## The ionisation energy and minimum direct gap of films with (110) faces

For this report I calculated the ionisation energy and minimum direct gap of 7 films with (110) faces with PBEsol, using Quantum ESPRESSO 7.5, and the results are collected in the table. Before these calculations, I had relaxed the crystal structures with r2SCAN.

```
crystal     crystal structure    film  ionisation energy (eV)  minimum direct gap (eV)
NaH(110)            rock salt   8.5 Å                    3.99                      3.4
SrC2(110)              I4/mmm   8.7 Å                    4.60                      2.1
AlSb(110)         zinc blende   4.4 Å                    5.20                      1.6
AlAs(110)         zinc blende  18.1 Å                    5.32                      1.5
NaNO2(110)               Imm2  15.2 Å                    5.67                      2.4
SiO2(110)              C222_1  13.2 Å                    6.33                      1.8
BeS(110)          zinc blende  15.5 Å                    6.43                      3.2
```

The ionisation energy ranges from 3.99 eV for NaH(110) to 6.43 eV for BeS(110). As far as this table shows, the minimum direct gap does not follow the ionisation energy in any obvious way.